The table lists 7 films that contain indium with their surface energy and mean nearest-neighbour distance, calculated with PET-MAD-S 1.6 in UPET 0.3.1.

```
crystal	crystal structure	film	surface energy (J/m²)	mean nearest-neighbour distance (Å)
InAuTe2(11-20)	P3m1	9.1 Å	0.2	2.7230
InTe(100)	I4/mcm	4.3 Å	0.2	2.9820
InSb(110)	zinc blende	6.9 Å	0.5	2.8179
Al2GaIn2Sb5(11-20)	R3m	6.8 Å	0.6	2.7001
AlGaIn2P4(010)	Cm	4.0 Å	0.7	2.3488
La3ScIn2(10-10)	P-3m1	9.6 Å	1.0	3.1894
In3Pd2(10-10)	P-3m1	12.0 Å	1.2	2.7017
```

The mean nearest-neighbour distance is 2.7001 Å for Al2GaIn2Sb5(11-20) and 2.7017 Å for In3Pd2(10-10), nearly the same. The surface energy, however, is 0.6 J/m² for Al2GaIn2Sb5(11-20) and 1.2 J/m² for In3Pd2(10-10). The mean nearest-neighbour distance and the surface energy vary here without a clear connection.